### Calculated transverse speed of sound and Young's modulus of crystals that contain antimony

This table holds calculated transverse speed of sound and Young's modulus for 11 crystals that contain antimony. The method was PBE+D3(BJ), and the program was CP2K 2026.2.

| crystal | structure | transverse speed of sound (km/s) | Young's modulus (GPa) |
|---|---|---|---|
| InSb | wurtzite | 1.9 | 50 |
| Ga2In2Sb3As | R3m | 2.0 | 58 |
| InAlSb2 | I-42d | 2.2 | 64 |
| In3SbP2 | Imm2 | 2.3 | 68 |
| Al4BiSb3 | Pmm2 | 2.5 | 73 |
| GaInSbP | Pmm2 | 2.4 | 75 |
| AlGaSbAs | Pm | 2.7 | 88 |
| AlInB2Sb4 | P-4m2 | 2.5 | 89 |
| Ga4SbPN2 | I-42m | 2.5 | 93 |
| Al4SbAs2P | Pm | 3.3 | 100 |
| Al4SbP3 | P-43m | 3.7 | 106 |

The transverse speed of sound spans from 1.9 km/s for InSb to 3.7 km/s for Al4SbP3. A higher Young's modulus usually goes with a higher transverse speed of sound in this table.

The trend fails for Ga4SbPN2 against AlGaSbAs. Young's modulus: 93 GPa and 88 GPa. Transverse speed of sound: 2.5 km/s and 2.7 km/s. The transverse speed of sound of Ga4SbPN2 is lower despite the higher Young's modulus. Mean transverse speed of sound: 2.2 km/s for the 6 crystals that contain indium, 2.9 km/s for the others.